This table gives calculated lattice parameter c and density of 6 crystals of space group C222 that contain arsenic. The calculations were done with r2SCAN in the unnamed code.

```
crystal        c (Å)  density (g/cm³)
Al5InAs6        5.75              4.1
In6AsP5         5.94              4.9
Sr2TiTaNi2As4   5.60              6.6
AlGa2In3As6     5.92              5.2
In6SbAsP4       6.05              5.1
Al2Ga4As5P      5.64              4.6
```

Knowing the lattice parameter c of a crystal in this table says little about its density.